Calculation results for crystals that contain manganese, volume per atom, formation energy and density

Calculations with PBEsol in VASP gave the volume per atom, formation energy and density of 12 crystals that contain manganese. These values are collected in the table.

| crystal | volume per atom (Å³) | formation energy (eV/atom) | density (g/cm³) |
|---|---|---|---|
| Mn4Al8Co2CuAu (Fmmm) | 12.71 | -0.33 | 6.6 |
| MnCr2CoB2 (Cm) | 8.71 | -0.42 | 7.6 |
| Mn2PdSe2S (P3m1) | 17.08 | -0.30 | 6.6 |
| Ca2ScMnBi4 (P-4m2) | 27.62 | -0.46 | 7.6 |
| Mn2GaCo4Ge (R-3m) | 11.22 | -0.28 | 9.0 |
| LiMnO2 (P-1) | 9.01 | -1.92 | 4.3 |
| MnFe5Co2NiPt (Pm) | 11.47 | 0.03 | 10.2 |
| LiMnF3 (P2_13) | 11.32 | -2.52 | 3.5 |
| MnPd2Ge (Heusler) | 14.33 | -0.31 | 9.9 |
| MgMn2O4 (Fddd) | 10.73 | -2.03 | 4.4 |
| MnCo6Pt (P4/mmm) | 11.14 | 0.05 | 11.3 |
| Mg2TiMnPt2O8 (C2/m) | 12.03 | -1.78 | 6.6 |

The formation energy ranges from -2.52 eV/atom for LiMnF3 to 0.05 eV/atom for MnCo6Pt. Where the density is higher, the formation energy is mostly higher too. Check MnCr2CoB2 and Mn2PdSe2S for yourself. MnCr2CoB2 has the higher density (7.6 g/cm³, against 6.6 g/cm³ for Mn2PdSe2S), yet its formation energy (-0.42 eV/atom) is lower than that of Mn2PdSe2S (-0.30 eV/atom). 3 crystals in the table contain oxygen. Their mean formation energy is -1.91 eV/atom. The others average -0.50 eV/atom.